### Notes on films with (110) faces that contain sulfur: surface energy and work function

This table lists the surface energy and work function of 9 films with (110) faces that contain sulfur. All values were calculated with PBEsol in the unnamed plane-wave code.

```
crystal           crystal structure    film  surface energy (J/m²)  work function (eV)
PtS2(110)                      Pa-3  10.3 Å                  0.397                 5.5
TaAgS3(110)                    Cmcm  13.0 Å                  0.920                 5.3
Cd2SeS(110)                  P4/mmm   8.3 Å                  0.345                 5.1
ReMoTe2S2(110)                 Imm2  15.1 Å                  0.582                 4.7
PbS(110)                  rock salt  14.6 Å                  0.501                 4.3
Cs2Pt3Se2S2(110)               Fmm2  11.2 Å                  0.823                 4.0
V5S4(110)                      I4/m  18.8 Å                  1.079                 3.6
Sc6As2S(110)                   C2/m   7.0 Å                  1.542                 3.4
GdS(110)                  rock salt   5.9 Å                  1.221                 2.8
```

The largest work function belongs to PtS2(110) (5.5 eV). The smallest work function belongs to GdS(110) (2.8 eV). In most cases a higher surface energy goes with a smaller work function. Compare TaAgS3(110) with PbS(110). The surface energy is 0.920 J/m² for TaAgS3(110) and 0.501 J/m² for PbS(110). By the tendency, you would expect the opposite of what we find: the work function of TaAgS3(110) is larger, 5.3 eV against 4.3 eV.